Ionisation energy and band gap of films with (10-10) faces

This table covers 7 films with (10-10) faces. Their ionisation energy and band gap were calculated in GPAW 26.7.0 at the HSE06@PBE level. Prior to these calculations, each structure was relaxed using PBE.

```json
[
  {"crystal": "HgTe(10-10)", "crystal structure": "P3_221", "film": "17.8 Å", "ionisation energy (eV)": 5.4, "band gap (eV)": 1.34},
  {"crystal": "CsInI2(10-10)", "crystal structure": "P-3m1", "film": "9.0 Å", "ionisation energy (eV)": 5.6, "band gap (eV)": 3.24},
  {"crystal": "CdSe(10-10)", "crystal structure": "wurtzite", "film": "15.2 Å", "ionisation energy (eV)": 6.3, "band gap (eV)": 1.71},
  {"crystal": "Zn2SeS(10-10)", "crystal structure": "P6_3mc", "film": "3.4 Å", "ionisation energy (eV)": 6.5, "band gap (eV)": 3.34},
  {"crystal": "GaN(10-10)", "crystal structure": "wurtzite", "film": "5.6 Å", "ionisation energy (eV)": 6.6, "band gap (eV)": 2.94},
  {"crystal": "ZnS(10-10)", "crystal structure": "wurtzite", "film": "6.7 Å", "ionisation energy (eV)": 6.9, "band gap (eV)": 3.46},
  {"crystal": "LiCl(10-10)", "crystal structure": "wurtzite", "film": "13.6 Å", "ionisation energy (eV)": 8.5, "band gap (eV)": 7.01}
]
```

In this set, the ionisation energy is highest for LiCl(10-10) (8.5 eV) and lowest for HgTe(10-10) (5.4 eV). As the band gap rises, the ionisation energy mostly rises too, though not in every case. Despite a band gap of 3.24 eV, larger than the 1.71 eV of CdSe(10-10), CsInI2(10-10) has an ionisation energy of 5.6 eV, which is lower than the 6.3 eV of CdSe(10-10).